Below are 7 crystals of space group R-3m with their density of states near the Fermi level, maximum zone-centre phonon frequency without LO shift and Fermi velocity. The values come from PBEsol calculations run in the unnamed code.

| crystal | DOS within 0.2 eV of the Fermi level (states/eV per atom) | max. phonon at Γ, no LO shift (cm⁻¹) | mean Fermi velocity (×10⁵ m/s) |
|---|---|---|---|
| TiVC2 | 0.40 | 745 | 4.2 |
| VSiO2 | 0.63 | 649 | 3.7 |
| MoGeO2 | 0.33 | 599 | 6.2 |
| NaTiO2 | 0.47 | 596 | 3.3 |
| Zr2SiC | 0.34 | 563 | 5.8 |
| In2CO | 0.19 | 484 | 5.0 |
| ScInTe2 | 0.23 | 242 | 3.2 |

At one end of the density of states near the Fermi level column stands VSiO2 with 0.63 states/eV per atom. At the other end stands In2CO with 0.19 states/eV per atom. Crystals with a higher density of states near the Fermi level tend to have a higher maximum zone-centre phonon frequency without LO shift as well. Not every crystal fits. VSiO2 has the higher density of states near the Fermi level (0.63 states/eV per atom, against 0.40 states/eV per atom for TiVC2) but the lower maximum zone-centre phonon frequency without LO shift (649 cm⁻¹, against 745 cm⁻¹).